The table below lists the Debye temperature, elastic constant C44, lattice parameter a and density of 6 crystals of space group P3m1. All values were calculated with r2SCAN+D4 in VASP 6.6.1.

| crystal | elastic Debye temperature (K) | C44 (GPa) | a (Å) | density (g/cm³) |
|---|---|---|---|---|
| GaAlAs2 | 369 | 35.9 | 3.985 | 4.5 |
| GaAlSb2 | 279 | 26.5 | 4.323 | 4.9 |
| MgHgSe2 | 178 | 12.4 | 4.285 | 5.8 |
| Mg4Te3Se | 207 | 12.2 | 4.467 | 3.7 |
| MgHgTe2 | 154 | 10.8 | 4.597 | 5.8 |
| MgHgO2 | 185 | 5.3 | 3.354 | 7.5 |

At 369 K, GaAlAs2 tops the table in Debye temperature, while MgHgTe2 sits at the bottom with 154 K. By and large, the Debye temperature and the elastic constant C44 rise together here: where the Debye temperature is higher, the elastic constant C44 is usually higher too. A case that breaks the pattern is Mg4Te3Se. Its Debye temperature of 207 K is higher than the 178 K of MgHgSe2, and yet its elastic constant C44, at 12.2 GPa, is lower than the 12.4 GPa of MgHgSe2.